**Calculated band gap, ionisation energy and electron affinity for films that contain lanthanum**

Calculations with PBEsol, run in GPAW 26.7.0, gave the band gap, ionisation energy and electron affinity of 8 films that contain lanthanum, which are listed in the table.

```
crystal,crystal structure,film,band gap (eV),ionisation energy (eV),electron affinity (eV)
LaCuTeO(100),P4/nmm,10.3 Å,1.1,3.2,2.08
LaB6(111),Pm-3m,4.8 Å,0.2,4.1,3.95
La2SeO2(11-20),P-3m1,8.1 Å,2.2,4.2,1.99
NaLaCd4P4(100),P2/m,7.0 Å,1.0,4.4,3.36
LaBiSe2O(100),P4/nmm,8.2 Å,0.7,5.0,4.23
LaAgF4(11-20),R-3m,6.2 Å,2.7,5.5,2.85
LaTaO4(010),Cmc2_1,7.3 Å,3.2,6.5,3.26
LaNbO4(001),I4_1/a,8.6 Å,3.9,6.9,2.98
```

On the whole, the ionisation energy was higher where the band gap was larger, although the tendency was not strict. Against this tendency, LaCuTeO(100) had a larger band gap than LaBiSe2O(100) (1.1 eV against 0.7 eV) but an ionisation energy that was lower (3.2 eV against 5.0 eV).